We calculate the longitudinal speed of sound, mean nearest-neighbour distance and Young's modulus of 8 crystals that contain copper with PBEsol, using the unnamed code, and collect the results below.

```
crystal,longitudinal speed of sound (km/s),mean nearest-neighbour distance (Å),Young's modulus (GPa)
CuPd2Sn (P4/mmm),4.67,2.70,144.8
Th8CdCu3 (P422),3.22,2.96,84.8
Cu5Pt3 (R-3m),4.62,2.61,192.6
Ga2Cu2SeS3 (C2),5.22,2.29,94.8
TiAlCu (half-Heusler),6.50,2.49,162.1
YSc3Cu4 (Im-3m),5.07,2.83,107.3
Ti2CuRh (P4mm),5.72,2.57,170.1
LiCu2 (CdI2 type),4.74,2.52,97.8
```

The mean nearest-neighbour distance and the longitudinal speed of sound mostly move in opposite directions across the table. Compare YSc3Cu4 and Cu5Pt3. The mean nearest-neighbour distance of YSc3Cu4 is larger, 2.83 Å against 2.61 Å, yet its longitudinal speed of sound of 5.07 km/s is higher than the 4.62 km/s of Cu5Pt3. Th8CdCu3 tops the table in mean nearest-neighbour distance with 2.96 Å. Ga2Cu2SeS3 sits at the bottom with 2.29 Å.